### Exercise: density, Debye temperature and maximum zone-centre phonon frequency without LO shift for a set of crystals of space group Pmm2

In the table, 14 crystals of space group Pmm2 appear with their density, Debye temperature and maximum zone-centre phonon frequency without LO shift. Each value was calculated with PET-OMat-S in UPET.

```
crystal       density (g/cm³)  elastic Debye temperature (K)  max. phonon at Γ, no LO shift (cm⁻¹)
NbMoN2                   8.48                         698.87                                600.19
Nb3VP4                   6.05                         568.36                                410.64
Ti3MoSi4                 4.91                         484.42                                423.92
Al5InAs4P2               3.60                         379.79                                422.68
Mn2Ni3Pd2Pt             10.88                         368.98                                249.86
CuIrWMo                 15.27                         344.49                                234.71
TiWGe2                   9.84                         326.84                                321.59
Nb3AlAgMo3               8.65                         321.86                                316.36
Cu2AgRh                  9.94                         291.81                                230.21
Mn3NiPdPt               10.26                         280.52                                250.08
AlGaBiP                  5.25                         268.03                                368.99
Ge2SnAs                  6.38                         242.50                                166.05
In2Ni3Pd3Sb2             9.05                         224.94                                274.24
In3Cu2Au2Sn             10.08                         179.48                                161.63
```

On the whole, the maximum zone-centre phonon frequency without LO shift was higher where the Debye temperature was higher. One exception was Mn2Ni3Pd2Pt. Its Debye temperature of 368.98 K was higher than the 268.03 K of AlGaBiP, but its maximum zone-centre phonon frequency without LO shift of 249.86 cm⁻¹ was lower than the 368.99 cm⁻¹ of AlGaBiP. The highest maximum zone-centre phonon frequency without LO shift in the table belonged to NbMoN2, at 600.19 cm⁻¹, while In3Cu2Au2Sn had the lowest maximum zone-centre phonon frequency without LO shift, at 161.63 cm⁻¹. The 3 crystals that contain niobium had a mean maximum zone-centre phonon frequency without LO shift of 442.40 cm⁻¹, against 282.18 cm⁻¹ for the rest.